**Crystals of space group Amm2 that contain nickel: minimum optical phonon frequency and Young's modulus**

Below you will find 8 crystals of space group Amm2 that contain nickel with their minimum optical phonon frequency and Young's modulus, all of them computed with SevenNet-l3i5 in SevenNet.

```
crystal      min. optical phonon at Γ (cm⁻¹)  Young's modulus (GPa)
NiCu4Au3Sn4                            23.04                   53.8
Ni4CuAuSn2                             56.97                   84.0
LaDyNi2C4                              79.75                  155.7
AlFe3Ni3Sb                             85.27                  126.7
Zr2HfAl3Ni3                            90.80                   64.6
CoNi2B3                                91.94                  223.2
Fe2CoNi3B6                            113.15                  220.4
CoNiB2                                176.27                  248.9
```

The lowest minimum optical phonon frequency belongs to NiCu4Au3Sn4, at 23.04 cm⁻¹. The highest belongs to CoNiB2, at 176.27 cm⁻¹. Looking down the columns, the crystals with the higher minimum optical phonon frequency usually also have the higher Young's modulus. Compare Zr2HfAl3Ni3 and LaDyNi2C4: the minimum optical phonon frequency is higher for Zr2HfAl3Ni3 (90.80 cm⁻¹, against 79.75 cm⁻¹), but the Young's modulus is lower (64.6 GPa, against 155.7 GPa). The minimum optical phonon frequency is almost the same for Zr2HfAl3Ni3 and CoNi2B3, 90.80 cm⁻¹ and 91.94 cm⁻¹, while the Young's modulus differs clearly, 64.6 GPa against 223.2 GPa. On average, the minimum optical phonon frequency is 127.12 cm⁻¹ for the 3 crystals that contain boron and 67.17 cm⁻¹ for the remaining ones. Calculations of this kind don't show whether all of these crystals can be made, and some of them exist only on paper.